For 10 crystals of space group Cmmm, the table gives the lattice parameter c, density, mean nearest-neighbour distance and band gap as calculated with AM05 in Quantum ESPRESSO 7.5. Calculations with AM05 usually give band gaps below the measured values.

```
crystal  c (Å)  density (g/cm³)  mean nearest-neighbour distance (Å)  band gap (eV)
ZrSnS4   3.722             4.07                                2.510            0.0
HfSnS4   3.722             5.19                                2.500            0.0
TiSnO4   3.071             5.63                                1.980            1.7
ZrSnO4   3.216             6.03                                2.085            2.1
GeSnO4   3.061             6.51                                1.931            0.8
HfTiO4   3.094             7.02                                1.986            2.2
ZrHfO4   3.228             7.30                                2.090            3.7
HfSiO4   2.954             7.34                                1.853            1.8
Ta2O5    3.868             7.56                                1.938            2.1
HfSnO4   3.201             8.06                                2.077            2.2
```

A higher density largely goes together with a larger band gap, though not for every pair of crystals. The tendency does not hold for HfSiO4 and HfTiO4. With a density of 7.34 g/cm³, HfSiO4 exceeds HfTiO4 (7.02 g/cm³) in this respect, but its band gap of 1.8 eV is smaller than that of HfTiO4, which is 2.2 eV. Crystals that contain tin, 6 in number, reach a mean density of 5.92 g/cm³, while the others reach 7.30 g/cm³.